### Crystals that contain arsenic, calculated density, formation energy and mean nearest-neighbour distance

Calculations with PBE+D3(BJ) in VASP were performed for 7 crystals that contain arsenic, and the resulting density, formation energy and mean nearest-neighbour distance are collected in the table below.

```
crystal	structure	density (g/cm³)	formation energy (eV/atom)	mean nearest-neighbour distance (Å)
B2SbAs	R3m	5.755	0.235	2.114
Cu3AsP	Pmm2	6.252	0.129	2.297
Sn4AsP3	Pm-3m	6.166	-0.084	2.786
ScIn2Bi2As	P-6m2	6.130	-0.112	2.745
As4SeS5	Cm	4.285	-0.190	2.403
Al2GaIn3As3P3	P31m	4.514	-0.254	2.471
Bi2AsSe3	P3m1	7.565	-0.256	2.839
```

In this set, the formation energy is highest for B2SbAs and lowest for Bi2AsSe3, with values of 0.235 eV/atom and -0.256 eV/atom. As a rule, the crystals with the higher formation energy are those with the smaller mean nearest-neighbour distance. Sn4AsP3 and As4SeS5 run against this tendency. Although Sn4AsP3 has the higher formation energy (-0.084 eV/atom, compared with -0.190 eV/atom for As4SeS5), its mean nearest-neighbour distance of 2.786 Å is larger than the 2.403 Å of As4SeS5.